Calculated maximum shift of a host atom and outward shift of the neighbours for molybdenum vacancies

The values of maximum shift of a host atom and outward shift of the neighbours shown here for 8 molybdenum vacancies come from PET-OMat-S calculations carried out in UPET 0.3.1.

| crystal | crystal structure | defect | max. shift of a host atom (Å) | mean outward shift of neighbours (Å) |
|---|---|---|---|---|
| TaWMo5P7 | P3m1 | Mo vacancy (site 4 of 5), cell of 41 atoms | 0.09 | -0.08 |
| Mo3Si | Pm-3n | Mo vacancy, cell of 31 atoms | 0.14 | -0.03 |
| WMoAsP3 | Cm | Mo vacancy, cell of 35 atoms | 0.14 | -0.03 |
| GaMo3 | Pm-3n | Mo vacancy, cell of 31 atoms | 0.12 | -0.01 |
| Al5Mo | P6_322 | Mo vacancy, cell of 47 atoms | 0.06 | 0.00 |
| HfMoN2 | P-6m2 | Mo vacancy, cell of 31 atoms | 0.21 | 0.11 |
| Ba2CaMoO6 | I4/m | Mo vacancy, cell of 39 atoms | 0.19 | 0.12 |
| IrMo3O8 | R-3 | Mo vacancy, cell of 23 atoms | 0.36 | 0.33 |

Of all the entries, the Mo vacancy in IrMo3O8 comes out with the largest maximum shift of a host atom (0.36 Å) and the Mo vacancy in Al5Mo with the smallest maximum shift of a host atom (0.06 Å). On the whole, crystals with a larger maximum shift of a host atom also have a larger outward shift of the neighbours, though the trend is not strict. Comparing the Mo vacancy in Mo3Si and the Mo vacancy in Al5Mo shows an exception. The maximum shift of a host atom is larger for the Mo vacancy in Mo3Si (0.14 Å) than for the Mo vacancy in Al5Mo (0.06 Å). The outward shift of the neighbours, however, is smaller for the Mo vacancy in Mo3Si (-0.03 Å) than for the Mo vacancy in Al5Mo (0.00 Å).